Mean nearest-neighbour distance and surface energy for a set of films with (10-10) faces

We report the mean nearest-neighbour distance and surface energy of 15 films with (10-10) faces, calculated at the MACE-MPA-0+D3(BJ) level with MACE.

\begin{tabular}{lrrrr}
\hline
crystal & crystal structure & film & mean nearest-neighbour distance (Å) & surface energy (J/m²) \\
\hline
BaNaP(10-10) & P-62m & 6.8 Å & 2.9715 & 0.8 \\
Na3Sb(10-10) & P6\_3/mmc & 9.2 Å & 2.9470 & 0.8 \\
MgZnCdTe3(10-10) & P6\_3mc & 7.7 Å & 2.7052 & 0.3 \\
CdO(10-10) & wurtzite & 15.7 Å & 2.1785 & 0.9 \\
ScInO3(10-10) & P6\_3/mmc & 6.0 Å & 2.0773 & 1.3 \\
Sc2GaInO6(10-10) & P-3m1 & 11.7 Å & 2.0333 & 1.1 \\
GaInO3(10-10) & P6\_3/mmc & 8.6 Å & 1.9818 & 1.1 \\
SiSnC2(10-10) & P6\_3mc & 14.5 Å & 1.9408 & 1.3 \\
MgZnO2(10-10) & R-3m & 5.3 Å & 1.9281 & 2.1 \\
Al3GaIn2N6(10-10) & P31m & 9.9 Å & 1.9108 & 1.8 \\
InCuO2(10-10) & R-3m & 4.8 Å & 1.9048 & 1.5 \\
ZnO(10-10) & wurtzite & 5.7 Å & 1.9044 & 1.1 \\
GaN(10-10) & wurtzite & 8.3 Å & 1.8803 & 1.9 \\
AlN(10-10) & wurtzite & 16.2 Å & 1.8619 & 2.5 \\
GaSiO3(10-10) & P-31m & 8.1 Å & 1.7486 & 1.3 \\
\hline
\end{tabular}

Crystals with a larger mean nearest-neighbour distance tend to have a lower surface energy. For MgZnO2(10-10) and GaSiO3(10-10), the trend is reversed: 1.9281 Å against 1.7486 Å in mean nearest-neighbour distance, but 2.1 J/m² against 1.3 J/m² in surface energy, so the surface energy of MgZnO2(10-10) is higher.

Despite similar mean nearest-neighbour distances, 1.9281 Å for MgZnO2(10-10) and 1.9044 Å for ZnO(10-10), their surface energies differ clearly: 2.1 J/m² against 1.1 J/m². We find the smallest mean nearest-neighbour distance for GaSiO3(10-10), 1.7486 Å, and the largest for BaNaP(10-10), 2.9715 Å.